Summary of work function and mean nearest-neighbour distance for films that contain silver

We calculated the work function and mean nearest-neighbour distance of 8 films that contain silver with PBE, using VASP 6.6.1, and the results are given below.

\begin{tabular}{lrrrr}
\hline
crystal & crystal structure & film & work function (eV) & mean nearest-neighbour distance (Å) \\
\hline
Zn3Ag(11-20) & P-6m2 & 7.2 Å & 4.23 & 2.64 \\
Al2NiAg(010) & C2/m & 5.7 Å & 4.23 & 2.51 \\
Al3CoNiAg(11-20) & P3m1 & 6.3 Å & 4.68 & 2.51 \\
NiAg(11-20) & WC type & 9.6 Å & 4.29 & 2.51 \\
AgO(001) & P2\_1/c & 8.1 Å & 6.04 & 2.08 \\
InAg(100) & C2/m & 4.9 Å & 4.07 & 2.99 \\
CdAg2Au3(11-20) & – & 9 Å, Cd at the surface & 4.22 & 2.85 \\
Al9InAg2(0001) & – & 8 Å, Ag at the surface & 4.10 & 2.91 \\
\hline
\end{tabular}

Where the mean nearest-neighbour distance was larger, the work function was usually smaller. For mean nearest-neighbour distance, the extremes were InAg(100) at 2.99 Å and AgO(001) at 2.08 Å.